Using VASP, the formation energy and volume per atom of the 12 crystals that contain iron collected in this table were computed with PBE+U. No calculation is involved in the mean atomic mass, which follows from the composition given by the formula.

```
crystal	structure	mean atomic mass (u)	formation energy (eV/atom)	volume per atom (Å³)
Ba2FeHg2F10	C2/m	61.44	-2.830	16.10
FeAuO3	Cm	60.16	-0.893	13.51
Sr5Fe2BiO10	I4/mmm	51.04	-2.493	14.74
SrLuFe4O7	Cc	46.00	-2.271	13.70
Fe2ReO6	P4_2/mnm	43.77	-1.820	10.97
Fe5IrO8	C2	42.82	-1.517	11.47
Sr3ScFeO6	R-3c	41.79	-3.022	14.06
FeAg2Si2O6	Fdd2	38.52	-2.104	14.27
CdFeNi4O8	F-43m	37.93	-1.188	11.01
MnFeNi4O8	F-43m	33.82	-1.338	10.52
KFeCoF6	P321	29.76	-2.666	14.86
VFeO2F2	Pmc2_1	29.46	-2.483	11.49
```

There is a general tendency for the formation energy to be lower where the volume per atom is larger. Compared with Fe2ReO6, FeAuO3 has a larger volume per atom (13.51 Å³ vs. 10.97 Å³) and still a higher formation energy (−0.893 eV/atom vs. −1.820 eV/atom), contrary to the trend. Of all entries, Sr3ScFeO6 has the lowest formation energy at −3.022 eV/atom, whereas FeAuO3 reaches −0.893 eV/atom, the highest formation energy listed. Close agreement in volume per atom between Sr3ScFeO6 (14.06 Å³) and FeAg2Si2O6 (14.27 Å³) is not matched by their formation energy, which is −3.022 eV/atom and −2.104 eV/atom.